## Results for crystals of space group Pmc2_1 that contain selenium: band gaps

With VASP 6.6.1, the band gaps were computed at the PBE level for 8 crystals of space group Pmc2_1 that contain selenium, which are collected in the following table. Unlike the other columns, the mean atomic mass is determined by the composition alone and does not come from the calculations.

| crystal | band gap (eV) | mean atomic mass (u) |
|---|---|---|
| CuBiTeSe | 0.00 | 120 |
| ZnCuSe2 | 0.00 | 72 |
| ZnCdSe2 | 0.74 | 84 |
| BiSbSe3 | 0.75 | 114 |
| Zn2TeSe | 0.97 | 84 |
| Zn2SeS | 1.54 | 60 |
| MgZnSe2 | 1.79 | 62 |
| Mg2SeS | 2.90 | 40 |

In general, a larger band gap goes with a lower mean atomic mass in this table, although the relation does not hold for every pair. An exception to this tendency is BiSbSe3: its band gap is larger than that of ZnCuSe2 (0.75 eV against 0.00 eV), yet its mean atomic mass is higher (114 u against 72 u).